Listed below are 8 germanium-doped crystals. For each, the maximum gap near the Fermi level and substitution energy were obtained by calculation with PBE in VASP 6.6.1.

| crystal | crystal structure | defect | max. gap near the Fermi level (eV) | substitution energy (eV) |
|---|---|---|---|---|
| Si3N4 | I-43d | Ge-doped, cell of 28 atoms | 3.70 | 2.4 |
| ScAlGa2N4 | P-42m | Ge-doped, cell of 32 atoms | 2.18 | 3.7 |
| AgGaS2 | I-42d | Ge-doped, cell of 32 atoms | 0.46 | 1.7 |
| B2SbAs | R3m | Ge-doped, cell of 28 atoms | 0.73 | −0.2 |
| AlGa2AsP2 | P3m1 | Ge-doped, cell of 24 atoms | 0.80 | 1.9 |
| Al2SbAs | P-4m2 | Ge-doped, cell of 32 atoms | 0.66 | 1.4 |
| AlN | zinc blende | Ge-doped, cell of 54 atoms | 3.23 | 4.1 |
| Ga6AsN5 | P31m | Ge-doped, cell of 36 atoms | 0.62 | 1.8 |

The substitution energy and the maximum gap near the Fermi level tend to rise together across the table. An exception is Ge-doped AgGaS2 compared with Ge-doped B2SbAs. Although Ge-doped AgGaS2 has the higher substitution energy, 1.7 eV against −0.2 eV, its maximum gap near the Fermi level of 0.46 eV is smaller than the 0.73 eV of Ge-doped B2SbAs. Averaged over the 4 crystals that contain nitrogen, the maximum gap near the Fermi level is 2.43 eV, compared with 0.66 eV for the others. Each defect is neutral, and its energy is computed for atoms exchanged with the pure elements.